## Mean nearest-neighbour distance, band gap and ionisation energy of films with (001) faces that contain oxygen

The table below lists the mean nearest-neighbour distance, band gap and ionisation energy of 9 films with (001) faces that contain oxygen, calculated with PBE in CP2K.

```
crystal        crystal structure                    film  mean nearest-neighbour distance (Å)  band gap (eV)  ionisation energy (eV)
ZrSiO4(001)               I4_1/a                   5.3 Å                               1.7427          4.003                   7.479
BiVO4(001)                I4_1/a                   8.8 Å                               1.8459          1.960                   7.302
ScAlO3(001)                 Pnma                   5.0 Å                               1.8887          3.147                   6.008
HfO2(001)                 rutile                   6.4 Å                               1.9336          4.238                   6.428
ZrHfO4(001)                    –   7 Å, O at the surface                               2.0124          3.640                   5.888
Ti3S2O4(001)                   –   7 Å, S at the surface                               2.0194          1.056                   6.710
Ti3Se2O4(001)                  –  7 Å, Se at the surface                               2.0463          0.574                   5.983
HfSnO4(001)                 P2/c                   5.3 Å                               2.0528          1.722                   6.002
Mg2CdO3(001)                   –  7 Å, Mg at the surface                               2.2408          1.123                   4.657
```

Of the crystals in the table, HfO2(001) has the largest band gap, 4.238 eV, and Ti3Se2O4(001) the smallest, 0.574 eV. In most cases, a crystal with a larger mean nearest-neighbour distance has a smaller band gap, though this should be read as a tendency rather than a strict rule.

The tendency does not hold for HfO2(001) and BiVO4(001). With a larger mean nearest-neighbour distance (1.9336 Å against 1.8459 Å), HfO2(001) still has a larger band gap (4.238 eV against 1.960 eV). With 2.0124 Å and 2.0194 Å, ZrHfO4(001) and Ti3S2O4(001) hardly differ in mean nearest-neighbour distance, and yet the band gap of ZrHfO4(001), 3.640 eV, is clearly distinct from that of Ti3S2O4(001), 1.056 eV. If we separate out the 3 crystals that contain hafnium, their mean band gap comes to 3.200 eV, compared with 1.977 eV for the others.